**Calculated defect formation energy and maximum gap near the Fermi level for point defects in crystals that contain thorium**

For each of 10 point defects in crystals that contain thorium, the defect formation energy and maximum gap near the Fermi level were calculated with r2SCAN in VASP 6.6.1 and entered in the table below.

```
crystal,crystal structure,defect,defect formation energy (eV),max. gap near the Fermi level (eV)
ThHf2O6,P-31m,"Li interstitial, cell of 28 atoms",0.91,5.1
ThCs2Cl6,P-3m1,"Cl interstitial, cell of 28 atoms",1.32,4.7
Th2SiGeO8,I-4m2,"O interstitial, cell of 49 atoms",1.44,5.0
ThRbCuS3,Cmcm,"H interstitial, cell of 37 atoms",1.92,1.3
ThNa2F6,P-62m,"Th-on-Na antisite, cell of 27 atoms",3.39,6.2
ThCl4,I4_1/amd,"Cl vacancy, cell of 29 atoms",3.91,3.9
ThSeO,P4/nmm,"Se vacancy, cell of 23 atoms",4.30,1.6
Th2SeN2,I4/mmm,"Se vacancy, cell of 24 atoms",4.77,1.4
ThSiO4,I4_1/amd,"O vacancy, cell of 35 atoms",6.37,3.2
ThSO,P4/nmm,"O vacancy, cell of 23 atoms",6.43,1.2
```

The maximum gap near the Fermi level ranges from 1.2 eV for the O vacancy in ThSO to 6.2 eV for the Th-on-Na antisite in ThNa2F6. Sorting the table by maximum gap near the Fermi level shows the defect formation energy decreasing for the most part.

The Th-on-Na antisite in ThNa2F6 and the Cl interstitial in ThCs2Cl6 do not fit the pattern. With 6.2 eV, the Th-on-Na antisite in ThNa2F6 has a larger maximum gap near the Fermi level than the Cl interstitial in ThCs2Cl6 with 4.7 eV, yet the defect formation energy of the Th-on-Na antisite in ThNa2F6 (3.39 eV) is higher than that of the Cl interstitial in ThCs2Cl6 (1.32 eV). The O vacancy in ThSiO4 and the H interstitial in ThRbCuS3 likewise depart from the tendency. With 3.2 eV against 1.3 eV, the O vacancy in ThSiO4 has the larger maximum gap near the Fermi level, but its defect formation energy (6.37 eV) is higher than that of the H interstitial in ThRbCuS3 (1.92 eV).